Calculated ionisation energy and electron affinity of 7 films that contain lead. Method PBE0@PBE, program GPAW. The structures used had been relaxed with r2SCAN.

```
crystal,crystal structure,film,ionisation energy (eV),electron affinity (eV)
Mg3SnPb2Se6(010),C2/m,18.5 Å,4.62,3.126
PbSe(001),rock salt,9.3 Å,5.11,3.249
Pb3Se2S(010),Immm,6.0 Å,5.18,2.499
Pb2SeS(100),Pmn2_1,8.6 Å,5.31,2.942
PbSbS2Br(100),C2/m,20.5 Å,5.86,3.741
Cd4PbS5(010),C2/m,7.8 Å,5.89,3.594
Ba2SnPbO6(100),I4/m,11.8 Å,7.60,5.458
```

On the whole, the higher the ionisation energy, the larger the electron affinity. Against the trend, Pb3Se2S(010) has a higher ionisation energy than Mg3SnPb2Se6(010), 5.18 eV against 4.62 eV, while its electron affinity of 2.499 eV is smaller than the 3.126 eV of Mg3SnPb2Se6(010). Electron affinity ranges from 2.499 eV for Pb3Se2S(010) to 5.458 eV for Ba2SnPbO6(100).